### Formation energy, Debye temperature and shear modulus for a set of crystals that contain silicon

This table covers 7 crystals that contain silicon. For each, it gives the formation energy, Debye temperature and shear modulus, calculated with PET-OMat-S in UPET.

```
crystal      structure  formation energy (eV/atom)  elastic Debye temperature (K)  shear modulus (GPa)
NbW2MoSi8         Cmmm                       −0.40                          600.6                  150
V2Mo8Si3Ge3         C2                       −0.32                          485.6                  107
HfNbCo4Si4        Cmmm                       −0.66                          497.0                   98
Co3SiGe           Cmcm                       −0.21                          456.1                   75
NbWSi2            Immm                       −0.04                          368.2                   68
ZrWMo2Si4         Pmm2                       −0.24                          384.9                   64
Li9Si4        P6_3/mmc                       −0.25                          593.1                   30
```

In most cases, a higher formation energy goes with a lower Debye temperature. An exception is NbW2MoSi8. Its formation energy of −0.40 eV/atom is higher than the −0.66 eV/atom of HfNbCo4Si4. Its Debye temperature of 600.6 K is higher than the 497.0 K of HfNbCo4Si4. For Debye temperature, NbW2MoSi8 stands at the top with 600.6 K. NbWSi2 stands at the bottom with 368.2 K.